## Computed ionisation energy, electron affinity and band gap for a set of films with (001) faces

The table below lists the ionisation energy, electron affinity and band gap of 13 films with (001) faces, all calculated with LDA in SIESTA. All geometries had first been relaxed with PBE, a different method from the one used here.

| crystal | crystal structure | film | ionisation energy (eV) | electron affinity (eV) | band gap (eV) |
|---|---|---|---|---|---|
| HfO2(001) | P2_1/c | 5.2 Å | 7.29 | 3.195 | 4.1 |
| ZrSiO4(001) | I4_1/a | 8.0 Å | 7.66 | 3.742 | 3.9 |
| SrMoO4(001) | I4_1/a | 12.2 Å | 7.17 | 3.696 | 3.5 |
| YNbO4(001) | P2/c | 8.0 Å | 7.36 | 3.899 | 3.5 |
| HfCdO3(001) | C2/m | 21.2 Å | 6.51 | 4.129 | 2.4 |
| Al4SiO8(001) | C2/m | 7.4 Å | 6.89 | 4.664 | 2.2 |
| ZrSO(001) | P2_13 | 8.6 Å | 5.14 | 3.231 | 1.9 |
| CaSnO3(001) | Pnma | 5.6 Å | 5.38 | 3.618 | 1.8 |
| Ag2SO4(001) | Fddd | 12.3 Å | 6.48 | 5.186 | 1.3 |
| OsS2(001) | Pa-3 | 8.5 Å | 5.12 | 4.694 | 0.4 |
| RuP4(001) | P-1 | 18.8 Å | 5.26 | 4.904 | 0.4 |
| GeO2(001) | rutile | 4.4 Å | 7.10 | 6.789 | 0.3 |
| FeSiO3(001) | C2/c | 5.0 Å | 5.50 | 5.204 | 0.3 |

OsS2(001) has the lowest ionisation energy in the set, 5.12 eV, while that of ZrSiO4(001) is the highest, at 7.66 eV. Crystals with a larger band gap tend to have a higher ionisation energy as well. ZrSO(001) and GeO2(001) do not fit the pattern. The band gap of ZrSO(001), 1.9 eV, is larger than that of GeO2(001), 0.3 eV, but its ionisation energy is lower: 5.14 eV versus 7.10 eV. The 3 crystals that contain sulfur have a mean ionisation energy of 5.58 eV, against 6.61 eV for the rest.